Point defects in crystals that contain tin compared by change in volume per atom, distance to the site's neighbours and density of states near the Fermi level

Calculated values only: change in volume per atom, distance to the site's neighbours and density of states near the Fermi level of 16 point defects in crystals that contain tin, obtained with CP2K at the optB88-vdW level.

| crystal | crystal structure | defect | change in volume (%) | mean distance to neighbours (Å) | DOS within 0.4 eV of the Fermi level (states/eV per atom) |
|---|---|---|---|---|---|
| ReSnS4 | P-6m2 | I-doped, cell of 24 atoms | 3.77 | 2.881 | 0.481 |
| GeSn | P3m1 | Bi-doped, cell of 24 atoms | 3.27 | 2.880 | 0.192 |
| HfTiSn2S8 | Cm | Bi-doped, cell of 24 atoms | 1.51 | 2.729 | 0.210 |
| NbSn2Se3S3 | P3m1 | Te-doped, cell of 36 atoms | 1.18 | 2.873 | 0.290 |
| Sn5C3 | P-43m | Bi-doped, cell of 32 atoms | 0.68 | 2.738 | 0.170 |
| Si2GeSn | P3m1 | Sb-doped, cell of 32 atoms | 0.43 | 2.718 | 0.127 |
| SrSnP | P4/nmm | 12.5% Sb | 0.03 | 2.518 | 0.277 |
| NbSnSe2S2 | P3m1 | Ta-doped, cell of 24 atoms | -0.01 | 2.578 | 0.388 |
| PtSnSe4 | P-3m1 | Sb-doped, cell of 24 atoms | -0.07 | 2.831 | 0.258 |
| ZrSnSe2S2 | P2/m | 12.5% P | -0.24 | 2.646 | 0.239 |
| Sn2TeS3 | P3m1 | As-doped, cell of 24 atoms | -0.71 | 2.757 | 0.344 |
| Sn | diamond | P-doped, cell of 32 atoms | -1.16 | 2.726 | 0.144 |
| SiGeSn2 | Pmm2 | 25% As, +0.5% biaxial strain in the (001) plane | -1.43 | 2.660 | 0.320 |
| TiPt2SnSe8 | P3m1 | Al-doped, cell of 48 atoms | -2.24 | 2.602 | 0.318 |
| NbSnS4 | P-3m1 | Ga-doped, cell of 24 atoms | -3.12 | 2.481 | 0.484 |
| GeSn6C5 | P3m1 | 16.7% Ga | -3.52 | 2.108 | 0.105 |

At 0.484 states/eV per atom, the density of states near the Fermi level of Ga-doped NbSnS4 is the highest in the set, while GeSn6C5 with 16.7% Ga sits at the bottom with 0.105 states/eV per atom. The density of states near the Fermi level and the change in volume per atom do not follow each other in any clear way here.